## Results for films with (100) faces: density of states near the Fermi level and work function

The following table holds the density of states near the Fermi level and work function of 7 films with (100) faces. All values come from calculations with MS2 in GPAW. The crystal structures stem from an earlier relaxation with PBEsol.

| crystal | crystal structure | film | DOS within 0.2 eV of the Fermi level (states/eV per atom) | work function (eV) |
|---|---|---|---|---|
| OsB2(100) | Pmmn | 5.7 Å | 0.34 | 5.139 |
| CuAgPdSn(100) | Pmn2_1 | 4.5 Å | 0.54 | 4.485 |
| Ga3Co(100) | P4_2/mnm | 6.2 Å | 0.63 | 4.353 |
| TiSe(100) | – | 10 Å, Se at the surface | 0.76 | 4.750 |
| TiGe2(100) | Fddd | 6.2 Å | 0.77 | 4.045 |
| Ti3Se2S(100) | – | 10 Å, S at the surface | 0.77 | 4.729 |
| CeRh2P2(100) | P4/nmm | 6.2 Å | 1.14 | 3.890 |

Crystals with a higher density of states near the Fermi level mostly have a smaller work function. TiSe(100) departs from this tendency. Its density of states near the Fermi level is higher than that of CuAgPdSn(100) (0.76 states/eV per atom against 0.54 states/eV per atom), but its work function is larger (4.750 eV against 4.485 eV). Among the crystals, OsB2(100) reaches the largest work function with 5.139 eV, while CeRh2P2(100) shows the smallest work function with 3.890 eV.